Results for crystals of space group Aem2: mean nearest-neighbour distance and effective electron mass

We calculate mean nearest-neighbour distance and effective electron mass for 17 crystals of space group Aem2 with PBEsol, running VASP, and list the results below. We take the mean atomic mass from the formula, not from the calculations.

```
crystal,mean atomic mass (u),mean nearest-neighbour distance (Å),electron mass (mₑ)
MgAg2GeS4,55.1,2.321,0.162
ZnIn2Se4,87.3,2.519,0.095
Mg2AlAgS4,39.0,2.326,0.231
CaZnSnSe4,77.2,2.538,0.230
MgAg2SiS4,49.5,2.260,0.212
MgZnSnSe4,74.9,2.496,0.160
LaMgScO4,38.9,2.019,1.095
CdAg2SiSe4,84.0,2.409,0.072
ZnCu2GeS4,49.2,2.261,0.116
In2CdSe4,94.0,2.591,0.091
Mg4Te2SeS,57.9,2.556,0.187
AlIn3AsP3,67.4,2.450,0.073
LaLuMgO4,57.5,2.068,1.242
GaH3NF3,18.0,1.465,0.541
ZnCdSiTe4,102.3,2.582,0.683
LaYMgO4,45.2,2.087,1.123
ZnCd2HgSe2S2,89.1,2.470,0.051
```

In2CdSe4 has the largest mean nearest-neighbour distance in the table, at 2.591 Å, and GaH3NF3 the smallest, at 1.465 Å. The table shows the mean nearest-neighbour distance mostly following the mean atomic mass: higher mean atomic mass, larger mean nearest-neighbour distance. LaLuMgO4 and Mg2AlAgS4 do not fit the tendency. With the higher mean atomic mass (57.5 u against 39.0 u), LaLuMgO4 still has the smaller mean nearest-neighbour distance (2.068 Å against 2.326 Å).